### Density and volume per atom across crystals that contain bismuth

Here we give the density and volume per atom for 21 crystals that contain bismuth. These are calculated values, obtained with PET-OMat-S in UPET.

| crystal | structure | density (g/cm³) | volume per atom (Å³) |
|---|---|---|---|
| NbBiTe5 | Pm | 4.246 | 52.5 |
| BiSb | wurtzite | 6.639 | 41.4 |
| CaBiI | Fmmm | 5.956 | 34.9 |
| Cd2BiCl | P-6m2 | 5.700 | 34.2 |
| SnBi | Cmce | 8.731 | 31.2 |
| AgBiAsI | P3m1 | 7.214 | 29.8 |
| Th2Sn3Bi3 | R-3m | 10.323 | 29.1 |
| NbBiSe4 | Cmmm | 5.936 | 28.8 |
| MgBi2 | Cmcm | 8.585 | 28.5 |
| InAuBi | half-Heusler | 10.507 | 27.4 |
| AlGaBiP | Pm | 5.216 | 26.8 |
| AuHg2Bi | F-43m | 13.645 | 24.6 |
| Nb2BiSbS4 | P-3m1 | 6.184 | 21.6 |
| TaBi2SbO10 | P4mm | 4.856 | 21.5 |
| AlBBiAs | P3m1 | 6.292 | 21.2 |
| Ag4AuBi | C2 | 11.602 | 20.0 |
| BaBiO3 | C2/m | 7.593 | 17.2 |
| RbBiO3 | cubic perovskite | 6.963 | 16.3 |
| BaNaZrBiO6 | F-43m | 6.174 | 15.0 |
| Ta3BiN4O4 | Cm | 8.338 | 14.5 |
| ScBiO3 | P3m1 | 7.253 | 13.8 |

Set against the density, the volume per atom of these crystals shows no evident trend. For any crystal, the density equals the mean atomic mass over the volume per atom. If the mass is given in u and the volume in Å³, a factor of 1.6605 converts the result to g/cm³.